## Values of surface energy and mean nearest-neighbour distance in films with (0001) faces

The table lists the surface energy and mean nearest-neighbour distance of 17 films with (0001) faces, calculated with PET-OMat-S in UPET 0.3.1.

```
crystal,crystal structure,film,surface energy (J/m²),mean nearest-neighbour distance (Å)
Ti(0001),hcp,13.9 Å,1.72,2.8152
Pt2Si3(0001),P6_3/mmc,12.1 Å,1.05,2.4502
FeCo2(0001),CdI2 type,6.2 Å,2.14,2.4973
Li(0001),hcp,5.0 Å,0.46,2.8832
V3S4(0001),P6_3/m,8.0 Å,0.83,2.2923
Sc3Cd(0001),P6_3/mmc,7.8 Å,1.10,3.1073
Pt2Bi3Sb(0001),R-3,7.9 Å,0.36,2.8605
TaSiGe(0001),P3_212,8.9 Å,1.68,2.6095
HfTi3(0001),P6_3/mmc,7.0 Å,1.72,2.8566
Ag(0001),R-3m,14.6 Å,0.69,2.9291
ScAu3(0001),P6_3/mmc,9.6 Å,0.98,2.8731
Te(0001),P3_121,6.0 Å,0.18,3.1001
Ge(0001),hcp,7.5 Å,0.43,2.8988
MnFe2(0001),P-3m1,11.9 Å,2.76,2.3449
PdPt3Bi8(0001),R-3,3.9 Å,0.34,2.9471
Co(0001),P6_3/mmc,6.1 Å,2.11,2.4452
Li3Ga2(0001),R-3m,18.4 Å,1.65,2.6092
```

MnFe2(0001) shows the highest surface energy in the table (2.76 J/m²), while Te(0001) shows the lowest surface energy (0.18 J/m²). Crystals with a larger mean nearest-neighbour distance generally have a lower surface energy.

Sc3Cd(0001) has a larger mean nearest-neighbour distance than Pt2Bi3Sb(0001) (3.1073 Å against 2.8605 Å), yet its surface energy is higher, at 1.10 J/m² against 0.36 J/m². Of the entries, 3 contain platinum. Their surface energy averages 0.58 J/m², against 1.32 J/m² for the others. A close match in mean nearest-neighbour distance between Pt2Si3(0001) (2.4502 Å) and Co(0001) (2.4452 Å) does not extend to the surface energy, which is 1.05 J/m² and 2.11 J/m² respectively.